The table lists 10 films that contain scandium. For each, the ionisation energy and band gap come from PBE calculations run in CP2K. The geometries come from a prior relaxation with PBEsol.

| crystal | crystal structure | film | ionisation energy (eV) | band gap (eV) |
|---|---|---|---|---|
| ScTaO4(001) | P2/c | 10.2 Å | 6.704 | 3.37 |
| MgScGaO4(11-20) | R3m | 8.2 Å | 5.725 | 3.02 |
| ScNbO4(100) | Pmn2_1 | 8.5 Å | 5.771 | 2.56 |
| ScGa2InO6(10-10) | P-3m1 | 5.7 Å | 6.697 | 2.12 |
| ScInN2(11-20) | P3m1 | 7.1 Å | 4.574 | 1.38 |
| ScBS3(100) | I-4m2 | 3.4 Å | 5.585 | 1.07 |
| Sc3InN4(010) | C2/m | 6.4 Å | 4.161 | 1.06 |
| Sc3Al2N5(110) | I4/mmm | 6.5 Å | 3.663 | 1.04 |
| YScInN3(110) | I4mm | 7.0 Å | 3.700 | 0.90 |
| ScAlTeC(11-20) | R3m | 11.4 Å | 4.378 | 0.57 |

- Crystals with a higher ionisation energy mostly have a larger band gap as well, though not without exceptions.
- Compare ScGa2InO6(10-10) with MgScGaO4(11-20): ionisation energy 6.697 eV against 5.725 eV, band gap 2.12 eV against 3.02 eV. The ionisation energy of ScGa2InO6(10-10) is higher, and still its band gap is smaller.
- The ionisation energy is highest for ScTaO4(001) (6.704 eV) and lowest for Sc3Al2N5(110) (3.663 eV).